For 17 crystals that contain selenium, the density and volume per atom listed here come from calculations with LDA, carried out in CP2K. Unlike the other columns, the mean atomic mass needs no calculation of this kind, since it comes straight from the formula.

| crystal | density (g/cm³) | volume per atom (Å³) | mean atomic mass (u) |
|---|---|---|---|
| Ge2SeS3 (P3m1) | 4.625 | 19.175 | 53 |
| Mg3Te2Se (C2/m) | 4.704 | 23.953 | 68 |
| CuSe (rock salt) | 7.463 | 15.856 | 71 |
| CaSn3Se2S2 (P4/mmm) | 5.297 | 24.228 | 77 |
| ScAsTeSe2 (R3m) | 5.724 | 23.523 | 81 |
| Cd2SeS (P3m1) | 5.373 | 25.951 | 84 |
| Mg2CdSn5Se8 (Pm) | 5.491 | 26.201 | 87 |
| Ga3In5Se8 (P3m1) | 5.552 | 26.450 | 88 |
| AlIn7Te2Se3S3 (P3m1) | 5.308 | 27.743 | 89 |
| CdSe (Cmcm) | 6.694 | 23.739 | 96 |
| GeSnTeSe (P4mm) | 6.238 | 26.481 | 99 |
| ZnCd2HgSe4 (Pm) | 6.405 | 26.142 | 101 |
| Cd3HgSe4 (Pm) | 6.396 | 27.704 | 107 |
| Cd4Te3Se (Cm) | 5.911 | 32.006 | 114 |
| Sn4PbTe4Se (I4/mmm) | 7.079 | 29.824 | 127 |
| Hg2SeS (Cm) | 8.051 | 26.412 | 128 |
| Bi2Sb2Te3Se3 (Cm) | 7.318 | 29.071 | 128 |

As a rule, crystals with a higher density here also have a higher mean atomic mass, though the pattern is not without exceptions. The trend does not always hold. CuSe has a higher density than Cd4Te3Se (7.463 g/cm³ against 5.911 g/cm³), yet its mean atomic mass is lower: 71 u compared with 114 u. The lower density of Cd4Te3Se despite its heavier atoms follows from how much space they fill. Each atom takes up 32.006 Å³ on average, whereas in CuSe it is 15.856 Å³, and this difference decides the comparison. Ge2SeS3 has the lowest density in the table (4.625 g/cm³), and Hg2SeS the highest (8.051 g/cm³). Among the 3 entries that contain mercury, the mean density is 6.951 g/cm³, while for the others it is 5.913 g/cm³.